**Films that contain chromium: mean nearest-neighbour distance, work function, density of states near the Fermi level and maximum atomic spin moment**

For 10 films that contain chromium we computed the mean nearest-neighbour distance, work function, density of states near the Fermi level and maximum atomic spin moment at the PBEsol level in the unnamed plane-wave code. The results are given in the following table.

```
crystal             crystal structure                     film  mean nearest-neighbour distance (Å)  work function (eV)  DOS within 0.2 eV of the Fermi level (states/eV per atom)  max. spin moment of an atom (μB)
Ti2Cr2Sb3As(10-10)                  –  14 Å, As at the surface                                 2.64                4.68                                                      0.595                             2.678
Cr2Te3(11-20)                     R-3                   13.5 Å                                 2.64                4.96                                                      0.451                             3.075
VCr2As2I2(001)                   C2/m                   18.4 Å                                 2.55                4.01                                                      0.438                             2.949
CrFe2(10-10)                        –  10 Å, Fe at the surface                                 2.36                4.53                                                      1.076                             2.254
TiCr2S4(001)                     C2/m                    5.3 Å                                 2.31                4.87                                                      0.758                             1.346
CrNi3(11-20)                    P-6m2                    3.7 Å                                 2.27                4.58                                                      1.637                             0.715
Cr2GaC(10-10)                P6_3/mmc                    7.4 Å                                 2.09                4.03                                                      0.868                             1.858
ZrTi3CrN5(110)                   I4mm                    6.4 Å                                 2.04                2.96                                                      0.363                             2.291
Cr2CuAg3O4(10-10)                   –  10 Å, Cu at the surface                                 2.01                4.42                                                      0.350                             2.361
Ti3Cr2N5(100)                    C2/m                   12.6 Å                                 1.98                4.57                                                      0.484                             1.921
```

The maximum atomic spin moment is largest for Cr2Te3(11-20) (3.075 μB) and smallest for CrNi3(11-20) (0.715 μB). On the whole, the maximum atomic spin moment goes down as the density of states near the Fermi level goes up: where the density of states near the Fermi level is higher, the maximum atomic spin moment is mostly smaller. For Cr2Te3(11-20) against Cr2CuAg3O4(10-10) it works the other way: the higher density of states near the Fermi level belongs to Cr2Te3(11-20) (0.451 states/eV per atom against 0.350 states/eV per atom), but the maximum atomic spin moment of Cr2Te3(11-20) is larger (3.075 μB against 2.361 μB).